## Computed density of states near the Fermi level and Fermi velocity of crystals that contain nickel

We calculated the density of states near the Fermi level and Fermi velocity of 16 crystals that contain nickel with LDA, using VASP, and collected the results in the table below. Before these calculations, all structures were relaxed with PBEsol. The mean atomic mass is not a calculated result. It follows directly from the formula.

\begin{tabular}{lrrrr}
\hline
crystal & structure & mean atomic mass (u) & DOS within 0.2 eV of the Fermi level (states/eV per atom) & mean Fermi velocity (×10⁵ m/s) \\
\hline
MnFeCoNi & P2/m & 57 & 1.5 & 2.175 \\
NiPtW & Imm2 & 146 & 0.6 & 4.586 \\
AlCoNiPt & Pmmm & 85 & 1.1 & 2.344 \\
FeNi3 & I4/mmm & 58 & 1.0 & 2.342 \\
CoNiPt2 & Pmmm & 127 & 1.3 & 2.976 \\
FeNi & P4/nmm & 57 & 1.1 & 2.654 \\
NiCu & R-3m & 61 & 0.8 & 3.534 \\
MnFeNi & P3m1 & 56 & 1.3 & 2.751 \\
TiAlNiRu & P4mm & 59 & 0.4 & 3.585 \\
Fe3Ni & C2/m & 57 & 1.7 & 2.063 \\
CoNi3 & I4/mmm & 59 & 1.3 & 2.506 \\
MnFeNi2 & I-4m2 & 57 & 1.6 & 2.061 \\
FeNi2 & I4/mmm & 58 & 1.0 & 3.160 \\
Fe2NiPt & Pmm2 & 91 & 1.0 & 2.674 \\
NiTe & NiAs type & 93 & 0.6 & 5.078 \\
CoNiPt2 & Cmmm & 127 & 1.4 & 2.853 \\
\hline
\end{tabular}

Of all the crystals listed, Fe3Ni has the highest density of states near the Fermi level at 1.7 states/eV per atom, while TiAlNiRu has the lowest at 0.4 states/eV per atom. Broadly speaking, the crystals whose Fermi velocity is higher are the ones whose density of states near the Fermi level is lower. The trend does not hold for CoNiPt2 (Cmmm) and FeNi3. The Fermi velocity is 2.853 ×10⁵ m/s for CoNiPt2 (Cmmm) and 2.342 ×10⁵ m/s for FeNi3, while the density of states near the Fermi level is 1.4 states/eV per atom for CoNiPt2 (Cmmm), which is higher than the 1.0 states/eV per atom of FeNi3. CoNiPt2 (Pmmm) is another exception: its Fermi velocity is higher than that of Fe2NiPt (2.976 ×10⁵ m/s against 2.674 ×10⁵ m/s), yet its density of states near the Fermi level is higher (1.3 states/eV per atom against 1.0 states/eV per atom).